**Results for crystals that contain nitrogen: volume per atom and band gap**

Collected below are the volume per atom and band gap of 6 crystals that contain nitrogen, obtained from LDA calculations carried out with VASP.

\begin{tabular}{lrrr}
\hline
crystal & structure & volume per atom (Å³) & band gap (eV) \\
\hline
Al2GaN3 & Imm2 & 10.554 & 3.25 \\
Ge3N4 & Fd-3m & 9.759 & 2.17 \\
YScAl2N4 & I-4m2 & 10.630 & 0.86 \\
TiInN2 & P4/mmm & 10.855 & 0.00 \\
TaNb4VN6 & P-6 & 10.705 & 0.00 \\
YScN2 & I4\_1/amd & 12.505 & 0.00 \\
\hline
\end{tabular}

Where the volume per atom is larger, the band gap is usually smaller. Counter to this trend, the volume per atom of Al2GaN3 (10.554 Å³) is larger than that of Ge3N4 (9.759 Å³), and yet the band gap of Al2GaN3 (3.25 eV) is larger than that of Ge3N4 (2.17 eV).